For 8 crystals that contain niobium, we calculated the minimum optical phonon frequency, formation energy and maximum zone-centre phonon frequency without LO shift. The calculations used PBEsol and were carried out in the unnamed plane-wave code.

```
crystal    structure  min. optical phonon at Γ (cm⁻¹)  formation energy (eV/atom)  max. phonon at Γ, no LO shift (cm⁻¹)
TaNb          P4/nmm                              103                        0.00                                217.85
NbGa3         I4/mmm                               89                       -0.37                                250.27
NbMo2         I4/mmm                              194                       -0.11                                261.44
NbCo2Mo         Cmmm                               64                       -0.03                                282.76
NbSbS4           I-4                              -40                       -0.39                                397.59
HfTi2NbN4     P4/mmm                              115                       -1.70                                645.18
Ta2Nb4C3       P-3m1                               54                       -0.59                                647.31
LaNbO4        I4_1/a                               79                       -3.20                                791.72
```

The formation energy is highest for TaNb (0.00 eV/atom) and lowest for LaNbO4 (-3.20 eV/atom). Crystals with a higher formation energy tend to have a lower maximum zone-centre phonon frequency without LO shift. Compare NbCo2Mo with NbGa3. The formation energy is -0.03 eV/atom for NbCo2Mo and -0.37 eV/atom for NbGa3. The maximum zone-centre phonon frequency without LO shift is 282.76 cm⁻¹ for NbCo2Mo and 250.27 cm⁻¹ for NbGa3. So NbCo2Mo has the higher formation energy but the higher maximum zone-centre phonon frequency without LO shift. The phonon frequencies are listed below. Where a value is negative, the frequency is in fact imaginary. That is a sign that this arrangement of atoms is not stable.